## Formation energy, minimum direct gap and mean nearest-neighbour distance of crystals of three elements

Values of formation energy, minimum direct gap and mean nearest-neighbour distance for 16 crystals of three elements are given below. They were computed with CP2K 2026.2 using rev-vdW-DF2. The mean atomic mass listed for each crystal follows directly from its formula.

| crystal | structure | formation energy (eV/atom) | minimum direct gap (eV) | mean atomic mass (u) | mean nearest-neighbour distance (Å) |
|---|---|---|---|---|---|
| Pb2SeS | Amm2 | -0.604 | 0.92 | 131 | 2.8059 |
| Pb2SeS | P4/nmm | -0.650 | 0.38 | 131 | 3.0295 |
| Cs3RbBr4 | Im-3m | -2.089 | 4.13 | 100 | 3.6884 |
| ZrHf3Se8 | C2/m | -1.401 | 0.56 | 105 | 2.6841 |
| Mg3ZnS4 | R-3m | -1.318 | 1.90 | 33 | 2.6000 |
| Na4H3F | Pm-3m | -0.791 | 4.86 | 14 | 2.3922 |
| KLiTe | P6_3/mmc | -1.083 | 2.18 | 58 | 3.0283 |
| Sn2Se3S | P3m1 | -0.332 | 0.51 | 84 | 2.7365 |
| In4Se3S | P3m1 | -0.532 | 0.23 | 91 | 2.6549 |
| ZnCdSe2 | R3m | -0.608 | 0.47 | 84 | 2.5371 |
| GeSnSe2 | R3m | -0.371 | 0.32 | 87 | 2.8268 |
| ScAlN2 | P3m1 | -1.625 | 3.20 | 25 | 1.9480 |
| ZnCd2Te3 | I-4m2 | -0.397 | 0.60 | 112 | 2.7818 |
| CsLi2Cl3 | Cmcm | -2.059 | 5.38 | 42 | 2.5333 |
| LiBS2 | I-42d | -0.926 | 2.37 | 20 | 2.0581 |
| Cd7Se5S2 | R3m | -0.617 | 0.38 | 89 | 2.6320 |

A larger minimum direct gap mostly goes with a lower formation energy. ZnCd2Te3 departs from the tendency relative to Pb2SeS (P4/nmm): minimum direct gap 0.60 eV against 0.38 eV, formation energy -0.397 eV/atom against -0.650 eV/atom. Its formation energy is thus higher although its minimum direct gap is larger. For the 8 entries that contain selenium, the mean formation energy is -0.639 eV/atom. It is -1.286 eV/atom for all other entries.